## Calculated volume per atom and density across crystals that contain lithium

We compute the volume per atom and density of 10 crystals that contain lithium with PET-OMat-S, using UPET 0.3.1, and collect the results in the table. Unlike the other columns, the mean atomic mass depends only on the formula.

| crystal | structure | volume per atom (Å³) | mean atomic mass (u) | density (g/cm³) |
|---|---|---|---|---|
| NaLiSi4N6 | Cm | 10.401 | 18.86 | 3.01 |
| KLiS | P4/nmm | 21.995 | 26.03 | 1.97 |
| Li5InP | P4/mmm | 17.798 | 25.78 | 2.41 |
| Li4Pt | Im-3m | 19.622 | 44.57 | 3.77 |
| LiAuI2 | R3m | 33.985 | 114.43 | 5.59 |
| LiLaGeP2 | Pmmm | 19.425 | 56.09 | 4.79 |
| LiSi | Immm | 19.134 | 17.51 | 1.52 |
| LiMnAsO4 | Pnma | 12.093 | 28.69 | 3.94 |
| LiCdAgSiSe4 | I-4 | 25.462 | 71.40 | 4.66 |
| LiAg3Cl4 | P-43m | 25.844 | 59.04 | 3.79 |

Where the mean atomic mass is higher, the volume per atom is usually larger too. An exception is LiLaGeP2, whose mean atomic mass of 56.09 u is higher than that of KLiS (26.03 u), while its volume per atom, 19.425 Å³, is smaller than that of KLiS, 21.995 Å³. The comparison of LiMnAsO4 with LiSi gives a further exception. With 28.69 u against 17.51 u, LiMnAsO4 has the higher mean atomic mass, while its volume per atom of 12.093 Å³ is smaller than the 19.134 Å³ of LiSi. At 33.985 Å³, the volume per atom of LiAuI2 exceeds that of every other crystal here, and at 10.401 Å³, the volume per atom of NaLiSi4N6 falls below all the rest.